Computed defect formation energy and density of states near the Fermi level for point defects in crystals that contain zirconium

Listed below are 15 point defects in crystals that contain zirconium together with their defect formation energy and density of states near the Fermi level. These values were obtained from r2SCAN calculations in GPAW.

| crystal | crystal structure | defect | defect formation energy (eV) | DOS within 0.4 eV of the Fermi level (states/eV per atom) |
|---|---|---|---|---|
| ZrHfAl4C5 | R3m | Hf-on-Al antisite (site 2 of 4), cell of 33 atoms | -0.44 | 0.1 |
| ZrHfSe4 | R-3m | Zr vacancy, cell of 23 atoms | 2.16 | 0.1 |
| Zr3CN2 | I4/mmm | Zr vacancy (next to 1 C and 5 N), cell of 29 atoms | 3.77 | 0.2 |
| ZrC | rock salt | Zr vacancy, cell of 53 atoms | 9.75 | 0.2 |
| ZrTaNb2N4 | P-6m2 | H interstitial, cell of 33 atoms | 0.55 | 0.2 |
| ZrAl3 | I4/mmm | H interstitial, cell of 33 atoms | 0.41 | 0.2 |
| ZrTa4C5 | R-3m | Zr vacancy, cell of 39 atoms | 5.88 | 0.3 |
| ZrTiN2 | P-6m2 | N vacancy, cell of 35 atoms | 3.23 | 0.3 |
| ZrHfTiN3 | P3m1 | B interstitial, cell of 25 atoms | 6.14 | 0.3 |
| Zr2InC | P6_3/mmc | In vacancy, cell of 31 atoms | 2.82 | 0.4 |
| ZrTi3Si4 | Cmc2_1 | Si vacancy (site 2 of 3), cell of 31 atoms | 2.78 | 0.5 |
| ZrW2 | cubic Laves | Zr vacancy, cell of 23 atoms | 6.25 | 0.7 |
| ZrWSi | P-62m | Zr-on-W antisite, cell of 27 atoms | -0.30 | 0.7 |
| Zr2Ir | I4/mcm | Zr-on-Ir antisite, cell of 24 atoms | 1.20 | 1.0 |
| Zr3Sn | Pm-3n | Sn vacancy, cell of 31 atoms | 4.42 | 1.2 |

Comparing density of states near the Fermi level with defect formation energy across the table does not reveal a consistent trend. The defect formation energy ranges from -0.44 eV for the Hf-on-Al antisite in ZrHfAl4C5 to 9.75 eV for the Zr vacancy in ZrC.